**Calculated basal-plane lattice thermal conductivity at 300 K, shear modulus and Poisson's ratio of crystals of space group I-4**

For 8 crystals of space group I-4, the basal-plane lattice thermal conductivity at 300 K, shear modulus and Poisson's ratio were calculated with PBEsol using the unnamed plane-wave code. The results are given below.

| crystal | basal-plane lattice thermal conductivity at 300 K (W/(m K)) | shear modulus (GPa) | Poisson's ratio |
|---|---|---|---|
| ZnAg2GeTe4 | 2 | 17.3 | 0.343 |
| ZnAu2GeTe4 | 1 | 18.6 | 0.348 |
| GaCuHg2Te4 | 2 | 19.0 | 0.326 |
| GaCuHg2Se4 | 2 | 20.7 | 0.346 |
| GaCuHg2S4 | 2 | 24.2 | 0.349 |
| ZnCu2GeSe4 | 7 | 29.5 | 0.315 |
| ZrHfGe2O8 | 11 | 93.7 | 0.319 |
| Al4GaN5 | 98 | 115.7 | 0.255 |

In most cases, a higher shear modulus goes with a higher basal-plane lattice thermal conductivity at 300 K. The tendency does not hold for ZnAu2GeTe4 and ZnAg2GeTe4. The shear modulus of ZnAu2GeTe4 is higher, 18.6 GPa against 17.3 GPa, but its basal-plane lattice thermal conductivity at 300 K, 1 W/(m K), is lower than that of ZnAg2GeTe4, 2 W/(m K). At 98 W/(m K), the basal-plane lattice thermal conductivity at 300 K of Al4GaN5 is the highest in the set. That of ZnAu2GeTe4, 1 W/(m K), is the lowest.